The following table holds calculated values. It gives the lattice parameter a and density for 10 crystals of space group P-6m2 that contain sulfur. The calculations used r2SCAN+D3(BJ) in VASP 6.6.1. The mean atomic mass is fixed by the composition. It was not calculated.

| crystal | a (Å) | mean atomic mass (u) | density (g/cm³) |
|---|---|---|---|
| PtWS4 | 3.26 | 84.53 | 7.521 |
| NbWS4 | 3.25 | 67.50 | 6.019 |
| TaMoS4 | 3.25 | 67.52 | 6.007 |
| In2SeS | 3.95 | 85.17 | 5.043 |
| TaWS4 | 3.25 | 82.17 | 7.303 |
| Ga2SeS | 3.67 | 62.62 | 4.526 |
| ReW2MoS8 | 3.18 | 75.53 | 6.997 |
| Ti2WS6 | 3.27 | 52.44 | 4.552 |
| Al2SeS | 3.65 | 41.25 | 2.951 |
| TaNbMo2S8 | 3.25 | 60.19 | 5.362 |

Among these crystals, the lattice parameter a is largest for In2SeS (3.95 Å). It is smallest for ReW2MoS8 (3.18 Å). The table shows a tendency. The density mostly falls as the lattice parameter a grows. Compare PtWS4 with NbWS4. The lattice parameter a is larger for PtWS4 (3.26 Å against 3.25 Å). The density is higher for PtWS4 (7.521 g/cm³ against 6.019 g/cm³). This runs against the tendency.